**Crystals of two elements, density of states near the Fermi level and Fermi velocity**

The table lists the density of states near the Fermi level and Fermi velocity of 14 crystals of two elements, calculated with LDA in GPAW. The crystal structures had been relaxed with PBEsol beforehand. The mean atomic mass is not a calculated result. It follows from the formula.

```json
[
  {"crystal": "WN (WC type)", "DOS within 0.2 eV of the Fermi level (states/eV per atom)": 0.472, "mean Fermi velocity (×10⁵ m/s)": 7.6, "mean atomic mass (u)": 98.92},
  {"crystal": "TaC (zinc blende)", "DOS within 0.2 eV of the Fermi level (states/eV per atom)": 0.373, "mean Fermi velocity (×10⁵ m/s)": 6.8, "mean atomic mass (u)": 96.48},
  {"crystal": "MoP (WC type)", "DOS within 0.2 eV of the Fermi level (states/eV per atom)": 0.391, "mean Fermi velocity (×10⁵ m/s)": 6.2, "mean atomic mass (u)": 63.46},
  {"crystal": "AlRu (CsCl type)", "DOS within 0.2 eV of the Fermi level (states/eV per atom)": 0.792, "mean Fermi velocity (×10⁵ m/s)": 5.6, "mean atomic mass (u)": 64.03},
  {"crystal": "YAl (CsCl type)", "DOS within 0.2 eV of the Fermi level (states/eV per atom)": 0.363, "mean Fermi velocity (×10⁵ m/s)": 5.4, "mean atomic mass (u)": 57.94},
  {"crystal": "MnSi2 (P4/mmm)", "DOS within 0.2 eV of the Fermi level (states/eV per atom)": 0.613, "mean Fermi velocity (×10⁵ m/s)": 5.1, "mean atomic mass (u)": 37.04},
  {"crystal": "SnS (P4_2/mmc)", "DOS within 0.2 eV of the Fermi level (states/eV per atom)": 0.497, "mean Fermi velocity (×10⁵ m/s)": 5.1, "mean atomic mass (u)": 75.38},
  {"crystal": "ZnSe (NiAs type)", "DOS within 0.2 eV of the Fermi level (states/eV per atom)": 0.167, "mean Fermi velocity (×10⁵ m/s)": 3.5, "mean atomic mass (u)": 72.18},
  {"crystal": "Mn3N (P-6m2)", "DOS within 0.2 eV of the Fermi level (states/eV per atom)": 0.660, "mean Fermi velocity (×10⁵ m/s)": 3.4, "mean atomic mass (u)": 44.71},
  {"crystal": "CoAg (Cmmm)", "DOS within 0.2 eV of the Fermi level (states/eV per atom)": 1.268, "mean Fermi velocity (×10⁵ m/s)": 2.9, "mean atomic mass (u)": 83.40},
  {"crystal": "FePd (P-3m1)", "DOS within 0.2 eV of the Fermi level (states/eV per atom)": 1.086, "mean Fermi velocity (×10⁵ m/s)": 2.8, "mean atomic mass (u)": 81.13},
  {"crystal": "CeZr (R-3m)", "DOS within 0.2 eV of the Fermi level (states/eV per atom)": 2.447, "mean Fermi velocity (×10⁵ m/s)": 2.7, "mean atomic mass (u)": 115.67},
  {"crystal": "AlRu3 (Fm-3m)", "DOS within 0.2 eV of the Fermi level (states/eV per atom)": 1.211, "mean Fermi velocity (×10⁵ m/s)": 1.9, "mean atomic mass (u)": 82.55},
  {"crystal": "TiAu2 (I4/mmm)", "DOS within 0.2 eV of the Fermi level (states/eV per atom)": 0.712, "mean Fermi velocity (×10⁵ m/s)": 1.6, "mean atomic mass (u)": 147.27}
]
```

The density of states near the Fermi level tends to fall as the Fermi velocity rises. An exception: WN, with a higher Fermi velocity than ZnSe (7.6 ×10⁵ m/s against 3.5 ×10⁵ m/s), has a density of states near the Fermi level of 0.472 states/eV per atom, which is higher than the 0.167 states/eV per atom of ZnSe.